# Calculated distance to the site's neighbours, substitution energy and density of states near the Fermi level of cadmium-doped crystals

Using the unnamed code, PBEsol calculations were carried out for 9 cadmium-doped crystals. The table holds their calculated distance to the site's neighbours, substitution energy and density of states near the Fermi level.

```
crystal   crystal structure                      defect  mean distance to neighbours (Å)  substitution energy (eV)  DOS within 0.4 eV of the Fermi level (states/eV per atom)
Sc6In2O               Fm-3m  Cd-doped, cell of 36 atoms                             3.14                     0.540                                                      0.994
Th3In5                 Cmcm  Cd-doped, cell of 32 atoms                             3.23                     0.385                                                      0.563
Nb2GaC             P6_3/mmc  Cd-doped, cell of 32 atoms                             3.00                     1.062                                                      0.398
ZnAl4Ni                I422  Cd-doped, cell of 24 atoms                             2.63                     1.233                                                      0.379
GaAl3As4              P-3m1  Cd-doped, cell of 32 atoms                             2.74                     1.065                                                      0.339
WSi2                 I4/mmm  Cd-doped, cell of 27 atoms                             2.69                     2.844                                                      0.244
PtSi                   Pnma  Cd-doped, cell of 32 atoms                             2.74                     0.527                                                      0.232
NbN                 WC type  Cd-doped, cell of 36 atoms                             2.37                     5.111                                                      0.226
AlIr              CsCl type  Cd-doped, cell of 32 atoms                             2.68                     2.334                                                      0.199
```

The substitution energy mostly fell as the distance to the site's neighbours rose across the table. Cd-doped WSi2 (distance to the site's neighbours 2.69 Å, substitution energy 2.844 eV) and Cd-doped ZnAl4Ni (distance to the site's neighbours 2.63 Å, substitution energy 1.233 eV) did not fit: the crystal with the larger distance to the site's neighbours had the higher substitution energy. The highest substitution energy in the table belonged to Cd-doped NbN (5.111 eV), the lowest to Cd-doped Th3In5 (0.385 eV).

Defect energies were given for neutral defects, with atoms exchanged against the pure elements.